This section looks at 8 crystals of two elements. For each of them, the density of states near the Fermi level and maximum atomic spin moment were calculated with r2SCAN, using Quantum ESPRESSO. The crystal structures used here had been relaxed beforehand with a different method, PBE.

```
crystal  structure  DOS within 0.2 eV of the Fermi level (states/eV per atom)  max. spin moment of an atom (μB)
FePt5        P-3m1                                                        1.0                               3.4
CoF3          R-3c                                                        0.7                               3.1
FeNi          P4mm                                                        0.7                               3.1
FeCo5        P-3m1                                                        0.7                               3.0
CrH2      fluorite                                                        0.3                               2.3
FeB           Pnma                                                        0.5                               2.3
FeB           Cmcm                                                        0.4                               2.2
V2S5          Cmmm                                                        0.4                               1.1
```

There is a general tendency for the density of states near the Fermi level and the maximum atomic spin moment to rise together, so a higher density of states near the Fermi level usually comes with a larger maximum atomic spin moment. An exception is FeB (Cmcm): its density of states near the Fermi level is higher than that of CrH2 (0.4 states/eV per atom against 0.3 states/eV per atom), yet its maximum atomic spin moment is smaller (2.2 μB against 2.3 μB). The density of states near the Fermi level ranges from 0.3 states/eV per atom for CrH2 up to 1.0 states/eV per atom for FePt5.